Point defects in crystals that contain oxygen: outward shift of the neighbours and gap between filled and empty levels

This entry recorded the outward shift of the neighbours and gap between filled and empty levels of 14 point defects in crystals that contain oxygen. All values were calculated at the r2SCAN+D3(BJ)-ATM level with the unnamed code.

```
crystal        crystal structure                                                                                       defect  mean outward shift of neighbours (Å)  gap between filled and empty levels (eV)
ThSO                      P4/nmm                                                                  O vacancy, cell of 23 atoms                                 0.046                                       0.5
Zr2HfTiSi4O16                 C2                                                   Si vacancy (site 1 of 3), cell of 23 atoms                                 0.149                                       1.3
AgCNO                       Cmcm                                                            N-on-C antisite, cell of 32 atoms                                -0.553                                       0.0
CdO                     P4_2/mnm                                                                  O vacancy, cell of 31 atoms                                -0.233                                       1.3
LaYTa2O8                      C2                                                   Ta vacancy (site 1 of 2), cell of 23 atoms                                -0.509                                       0.9
ScAl3O6                       R3                                            Sc-on-Al antisite (site 1 of 3), cell of 40 atoms                                 0.122                                       5.5
ScZnAlO4                     R3m  O vacancy (next to 1 Al and 3 Zn), −3% biaxial strain in the (0001) plane, cell of 27 atoms                                -0.135                                       3.1
Al2O3                       C2/m                                                    O vacancy (site 2 of 3), cell of 29 atoms                                -0.072                                       4.2
Zn3TeO6                       R3                                                   Zn vacancy (site 3 of 3), cell of 39 atoms                                 0.139                                       0.0
BaO                    NiAs type                                                                  O vacancy, cell of 35 atoms                                 0.083                                       0.4
Na3ClO                     Pm-3m                                                                  O vacancy, cell of 39 atoms                                 0.049                                       1.5
Mg5Zn2O7                    C2/m                                          O vacancy (next to 4 Mg and 2 Zn), cell of 55 atoms                                -0.045                                       2.9
Sc2AlInO6                     R3                                                    O vacancy (site 1 of 2), cell of 39 atoms                                 0.026                                       2.4
SnSiO4                    C222_1                                                    O vacancy (site 2 of 2), cell of 23 atoms                                -0.141                                       3.7
```

In these data, the outward shift of the neighbours did not follow the gap between filled and empty levels in any recognisable way.